Calculated formation energy and volume per atom for crystals of space group P1 that contain oxygen

The following table gives calculated values of formation energy and volume per atom for 8 crystals of space group P1 that contain oxygen. All calculations used PBE+U and were run in VASP 6.6.1.

| crystal | formation energy (eV/atom) | volume per atom (Å³) |
|---|---|---|
| V2Pb2O6F | -2.152 | 13.93 |
| InFeMo2O8 | -1.945 | 12.00 |
| Cs3Mn2NiO6 | -1.680 | 19.58 |
| Ti2V6AgO13 | -2.564 | 11.69 |
| Li8Cr2Cu3O10 | -1.766 | 10.28 |
| BaCa4V5O15 | -2.868 | 11.94 |
| Sr6Mn2Mo3O18 | -2.682 | 12.99 |
| La3V2Sb3O14 | -2.732 | 13.73 |

No clear trend connects the formation energy with the volume per atom for these crystals. The mean formation energy is -2.579 eV/atom over the 4 crystals that contain vanadium and -2.018 eV/atom over the rest.